Table of maximum gap near the Fermi level and defect formation energy: point defects in crystals that contain sulfur

Below are calculated values of the maximum gap near the Fermi level and defect formation energy for 13 point defects in crystals that contain sulfur. The method throughout was PBE+D3(BJ), run in VASP.

| crystal | crystal structure | defect | max. gap near the Fermi level (eV) | defect formation energy (eV) |
|---|---|---|---|---|
| SbSI | Pnma | Li interstitial, cell of 25 atoms | 1.54 | −0.713 |
| HfPtS4 | P2/m | Pt vacancy, +1.6% biaxial strain in the (100) plane, cell of 23 atoms | 0.76 | 4.144 |
| WSeS | P-3m1 | Se-on-S antisite, cell of 24 atoms | 0.74 | 0.556 |
| W2SeS3 | P3m1 | S-on-Se antisite (site 1 of 2), cell of 36 atoms | 0.72 | −0.653 |
| Sn4Se3S5 | P3m1 | S vacancy (site 1 of 5), cell of 35 atoms | 0.61 | 1.571 |
| Sn2Se3S | P3m1 | Se-on-Sn antisite (next to 6 Se), cell of 24 atoms | 0.60 | 1.529 |
| W4Se3S5 | P3m1 | S vacancy (site 1 of 5), cell of 35 atoms | 0.51 | 3.535 |
| PtSnSe2S2 | P3m1 | Se vacancy (next to 3 Sn), cell of 23 atoms | 0.51 | 1.258 |
| MoS2 | P6_3/mmc | S interstitial, cell of 25 atoms | 0.47 | 2.743 |
| In4Se3S | P3m1 | Se-on-S antisite, cell of 32 atoms | 0.45 | 0.187 |
| WMo3Se3S5 | Pm | Se vacancy (next to 2 Mo and 1 W), cell of 23 atoms | 0.36 | 2.888 |
| ZrHfS4 | P-3m1 | S interstitial, cell of 37 atoms | 0.35 | 1.171 |
| SnS2 | CdI2 type | Sn-on-S antisite, +1% biaxial strain in the (0001) plane, cell of 27 atoms | 0.20 | 1.384 |

Defect formation energy runs from −0.713 eV for the Li interstitial in SbSI up to 4.144 eV for the Pt vacancy in HfPtS4. No obvious pattern links the defect formation energy of these crystals to their maximum gap near the Fermi level.

The defects are neutral, and their energies are for atoms exchanged with the pure elements.